For 7 crystals that contain platinum, the table gives the density of states near the Fermi level and mean nearest-neighbour distance calculated with PBEsol in SIESTA. Unlike the other columns, the mean atomic mass comes directly from the formula.

```
crystal,structure,DOS within 0.2 eV of the Fermi level (states/eV per atom),mean nearest-neighbour distance (Å),mean atomic mass (u)
PtSi2,Pnnm,0.33,2.392,83.75
Al4CoNiPt2,Pm,0.32,2.450,76.96
Pt4Si3Ge3,P-6m2,0.34,2.510,108.25
FePt,WC type,0.79,2.656,125.46
ZnPt6Sn,P4/mmm,0.69,2.754,169.32
ZrPt,CsCl type,0.98,2.867,143.15
LaPt2,cubic Laves,0.38,2.899,176.36
```

- Mean nearest-neighbour distance and mean atomic mass tend to rise together here: a higher mean atomic mass mostly comes with a larger mean nearest-neighbour distance.
- One exception is PtSi2: its mean atomic mass is higher than that of Al4CoNiPt2 (83.75 u against 76.96 u), yet its mean nearest-neighbour distance is smaller (2.392 Å against 2.450 Å).
- Of all entries, LaPt2 has the largest mean nearest-neighbour distance, at 2.899 Å, and PtSi2 the smallest, at 2.392 Å.